### Table of change in volume per atom and maximum gap near the Fermi level for yttrium-doped crystals

Below you'll find 13 yttrium-doped crystals with their change in volume per atom and maximum gap near the Fermi level. These are calculated values. The method was r2SCAN, run in the unnamed plane-wave code.

| crystal | crystal structure | defect | change in volume (%) | max. gap near the Fermi level (eV) |
|---|---|---|---|---|
| Mg2Zn5O7 | R3m | Y-doped, cell of 42 atoms | 2.9 | 1.08 |
| Bi2SeO2 | I4/mmm | Y-doped, cell of 25 atoms | −0.6 | 1.22 |
| Mg2Zn3O5 | R-3m | Y-doped, cell of 40 atoms | 4.7 | 2.52 |
| Sc4C3 | I-43d | Y-doped, cell of 56 atoms | 1.1 | 0.59 |
| SrTiO3 | I4/mcm | Y-doped, cell of 40 atoms | −0.8 | 2.62 |
| MgO2 | Pa-3 | Y-doped, cell of 48 atoms | 3.0 | 3.29 |
| ScAlIn2O6 | R3 | Y-doped, cell of 40 atoms | 3.8 | 3.29 |
| MgZnO2 | Pmc2_1 | Y-doped, cell of 32 atoms | 3.7 | 2.59 |
| SrO2 | Cmcm | Y-doped, cell of 36 atoms | −1.6 | 1.55 |
| La2Ti2O7 | Cmc2_1 | Y-doped, cell of 44 atoms | −0.9 | 3.36 |
| LiNbO3 | R3c | Y-doped, cell of 40 atoms | 3.2 | 2.54 |
| BaSb2O6 | P-31m | Y-doped, cell of 54 atoms | −2.8 | 3.51 |
| SrSiO3 | cubic perovskite | Y-doped, cell of 40 atoms | 1.7 | 3.62 |

In this set, the change in volume per atom doesn't follow the maximum gap near the Fermi level in any clear direction. The maximum gap near the Fermi level hardly differs between Y-doped SrTiO3 and Y-doped MgZnO2 (2.62 eV and 2.59 eV). The change in volume per atom does: −0.8 % for Y-doped SrTiO3, 3.7 % for Y-doped MgZnO2. The 4 crystals that contain magnesium have a mean change in volume per atom of 3.6 %. The others average 0.3 %. Y-doped Mg2Zn3O5 comes out with the largest change in volume per atom, 4.7 %. At the other end is Y-doped BaSb2O6, with −2.8 %.